Crystals that contain bismuth, calculated electronic permittivity and band gap

Logged here are 9 crystals that contain bismuth with their electronic permittivity and band gap, computed at the PBEsol level using VASP 6.6.1.

```json
[
  {"crystal": "Sr2NbBiO6", "structure": "I4/m", "electronic relative permittivity": 5.931, "band gap (eV)": 2.1},
  {"crystal": "TaBiO4", "structure": "P2/c", "electronic relative permittivity": 6.348, "band gap (eV)": 2.7},
  {"crystal": "Sr2TaBiO6", "structure": "Pmm2", "electronic relative permittivity": 4.588, "band gap (eV)": 1.8},
  {"crystal": "NaBiS2", "structure": "R-3m", "electronic relative permittivity": 8.643, "band gap (eV)": 1.4},
  {"crystal": "Li3BiO4", "structure": "I-42m", "electronic relative permittivity": 4.119, "band gap (eV)": 1.4},
  {"crystal": "BiVO4", "structure": "I4_1/amd", "electronic relative permittivity": 5.821, "band gap (eV)": 2.5},
  {"crystal": "AlBiO3", "structure": "R-3c", "electronic relative permittivity": 7.080, "band gap (eV)": 2.5},
  {"crystal": "Al2BBiO6", "structure": "C2", "electronic relative permittivity": 3.764, "band gap (eV)": 3.5},
  {"crystal": "Cs3Bi2Br9", "structure": "P-3m1", "electronic relative permittivity": 4.203, "band gap (eV)": 2.4}
]
```

Electronic permittivity and band gap do not appear to be connected in any clear way across these crystals. Electronic permittivity runs from 3.764 for Al2BBiO6 up to 8.643 for NaBiS2.